## Table of band gap, density and mean nearest-neighbour distance: crystals of three elements

The table lists the band gap, density and mean nearest-neighbour distance of 14 crystals of three elements, calculated with r2SCAN+D3(BJ) in VASP.

| crystal | structure | band gap (eV) | density (g/cm³) | mean nearest-neighbour distance (Å) |
|---|---|---|---|---|
| Sb3As5Se12 | Pm | 0.59 | 5.4 | 2.4973 |
| ReMoS4 | Pm | 0.00 | 6.4 | 2.3807 |
| PHF2 | P2_12_12_1 | 3.40 | 2.4 | 1.5073 |
| Ba2AuP | Heusler | 0.90 | 7.0 | 3.3852 |
| ZrHf3Se8 | P2/m | 0.74 | 6.9 | 2.6630 |
| SiGeS4 | I4_1/a | 1.47 | 3.0 | 2.1558 |
| In4Se3S | P-6m2 | 0.93 | 5.2 | 2.6136 |
| InSbTe3 | P2/m | 0.00 | 6.4 | 2.9684 |
| HfSnS4 | P-3m1 | 1.40 | 5.2 | 2.5508 |
| BiSeCl | Pnma | 1.97 | 6.4 | 2.8171 |
| ScAuO2 | P4/mmm | 0.00 | 8.1 | 2.1747 |
| La2GeI2 | R-3m | 0.62 | 5.3 | 3.1670 |
| Ga2NiS4 | P-3m1 | 1.08 | 4.0 | 2.2577 |
| WTeS | Pm | 0.00 | 8.5 | 2.5362 |

Where the density is higher, the band gap is usually smaller. Compare BiSeCl with In4Se3S: the density is 6.4 g/cm³ against 5.2 g/cm³, while the band gap is 1.97 eV against 0.93 eV, so BiSeCl has the larger band gap despite the higher density. Likewise, the density of Ba2AuP is higher than that of Sb3As5Se12, 7.0 g/cm³ against 5.4 g/cm³, yet the band gap of Ba2AuP is larger, 0.90 eV against 0.59 eV. Of all entries, WTeS reaches the highest density (8.5 g/cm³) and PHF2 the lowest (2.4 g/cm³).